**The mean nearest-neighbour distance, electron affinity, surface energy and ionisation energy of films that contain oxygen**

This table holds calculated mean nearest-neighbour distance, electron affinity, surface energy and ionisation energy for 6 films that contain oxygen. The method was HSE06, run in the unnamed code.

| crystal | crystal structure | film | mean nearest-neighbour distance (Å) | electron affinity (eV) | surface energy (J/m²) | ionisation energy (eV) |
|---|---|---|---|---|---|---|
| SnO2(101) | rutile | 10.7 Å | 2.02 | 6.0 | 1.6 | 8.3 |
| SrSnO3(001) | Pnma | 5.7 Å | 2.07 | 2.5 | 1.1 | 6.0 |
| Mg2ZnCdO4(11-20) | P3m1 | 6.7 Å | 1.94 | 3.4 | 1.0 | 6.4 |
| Li3AlGa2O6(010) | Cm | 4.6 Å | 1.76 | 3.3 | 0.9 | 7.2 |
| ThZrTiO6(010) | Cm | 3.9 Å | 1.91 | 2.3 | 0.8 | 7.7 |
| RbReO4(001) | I4_1/a | 13.0 Å | 1.93 | 2.7 | 0.1 | 8.7 |

In most pairs of crystals, the one with the higher surface energy also has the larger mean nearest-neighbour distance. Li3AlGa2O6(010) is an exception. Its surface energy is higher than that of RbReO4(001), 0.9 J/m² against 0.1 J/m². Yet its mean nearest-neighbour distance is smaller, 1.76 Å against 1.93 Å. In mean nearest-neighbour distance, SrSnO3(001) leads the table with 2.07 Å. Li3AlGa2O6(010) comes last with 1.76 Å.